Calculated effective hole mass and band gap of crystals of four elements

Using VASP with LDA, we calculated the effective hole mass and band gap of 7 crystals of four elements. The results are tabulated here. The structures used here come from relaxations with PBE.

```json
[
  {"crystal": "Al3GaB2As6 (Cm)", "hole mass (mₑ)": 0.191, "band gap (eV)": 0.307},
  {"crystal": "AlGa2B3P6 (Cm)", "hole mass (mₑ)": 0.287, "band gap (eV)": 0.437},
  {"crystal": "Sc2InBN4 (I-4m2)", "hole mass (mₑ)": 0.518, "band gap (eV)": 0.595},
  {"crystal": "Al2CuAgSe4 (I-4)", "hole mass (mₑ)": 0.331, "band gap (eV)": 0.727},
  {"crystal": "MgHfZnSe4 (C2/m)", "hole mass (mₑ)": 0.336, "band gap (eV)": 0.900},
  {"crystal": "Ge2CSO (Cc)", "hole mass (mₑ)": 1.664, "band gap (eV)": 1.393},
  {"crystal": "CaHfAl2O6 (R32)", "hole mass (mₑ)": 0.913, "band gap (eV)": 3.690}
]
```

Crystals with a larger effective hole mass tend to have a larger band gap as well. An exception is Sc2InBN4, whose effective hole mass of 0.518 mₑ exceeds that of Al2CuAgSe4 (0.331 mₑ), yet whose band gap (0.595 eV) is smaller than that of Al2CuAgSe4 (0.727 eV). Among the 3 crystals that contain boron, the mean band gap is 0.446 eV. For all others it is 1.677 eV. The largest band gap in the table belongs to CaHfAl2O6 (3.690 eV), the smallest to Al3GaB2As6 (0.307 eV).